The mean nearest-neighbour distance, Fermi velocity and basal-plane product of resistivity and mean free path of 14 crystals of space group P-6m2 follow, all computed in the unnamed code with r2SCAN.

```
crystal	mean nearest-neighbour distance (Å)	mean Fermi velocity (×10⁵ m/s)	basal-plane product of resistivity and mean free path (×10⁻¹⁶ Ω m²)
HfTiN2	2.184	5.0	25.095
TiTaRu2	2.627	3.7	7.438
NiCu3	2.498	5.8	6.140
Mo2GeC	2.310	4.6	19.872
ZrHfC2	2.329	6.3	28.600
AlCu2Ag	2.453	9.5	7.843
Cu3Pt	2.546	8.8	6.845
TaNbGe2	2.548	3.9	14.189
TiAl2Rh	2.609	3.6	8.284
ZrWSi2	2.459	4.2	9.966
Mo2AsP	2.479	5.9	13.279
Ti2CN	2.045	4.6	21.572
IrMo3	2.741	4.3	5.902
TaMoC2	2.212	3.8	8.519
```

The mean nearest-neighbour distance ranges from 2.045 Å for Ti2CN to 2.741 Å for IrMo3. Sorting by mean nearest-neighbour distance roughly reverses the order by basal-plane product of resistivity and mean free path: the larger the mean nearest-neighbour distance, the smaller the basal-plane product of resistivity and mean free path, on the whole. Not every pair follows the rule. The mean nearest-neighbour distance of TaNbGe2 is larger than that of AlCu2Ag, 2.548 Å against 2.453 Å, yet its basal-plane product of resistivity and mean free path, 14.189 ×10⁻¹⁶ Ω m², is larger than that of AlCu2Ag, 7.843 ×10⁻¹⁶ Ω m².